Results for single layers, band gap, ionisation energy and electron affinity

Calculated here with HSE06@PBE in GPAW 26.7.0: band gap, ionisation energy and electron affinity of 7 single layers, one row per crystal. Relaxation of the structures was done separately, with PBE+D3(BJ), ahead of these runs.

| crystal | band gap (eV) | ionisation energy (eV) | electron affinity (eV) |
|---|---|---|---|
| ZrHfSn2S8 | 2.224 | 7.144 | 4.920 |
| Zr3HfS8 | 2.079 | 6.945 | 4.866 |
| ZrSnSe3S | 1.596 | 6.452 | 4.856 |
| ZrHf3Se4S4 | 1.539 | 6.197 | 4.658 |
| AgNO2 | 2.826 | 7.432 | 4.606 |
| Bi2TeSe2 | 1.706 | 6.198 | 4.492 |
| BeCl2 | 7.276 | 8.488 | 1.212 |

Range of band gap: from 1.539 eV for ZrHf3Se4S4 up to 7.276 eV for BeCl2. Set side by side, ionisation energy and band gap mostly move in the same direction, a higher ionisation energy going with a larger band gap.

Not every pair follows the tendency. The ionisation energy of ZrSnSe3S is higher than that of Bi2TeSe2 (6.452 eV versus 6.198 eV), while its band gap of 1.596 eV is smaller than the 1.706 eV of Bi2TeSe2. Those that contain sulfur, 4 in number, average a band gap of 1.860 eV. For the other crystals the mean is 3.936 eV.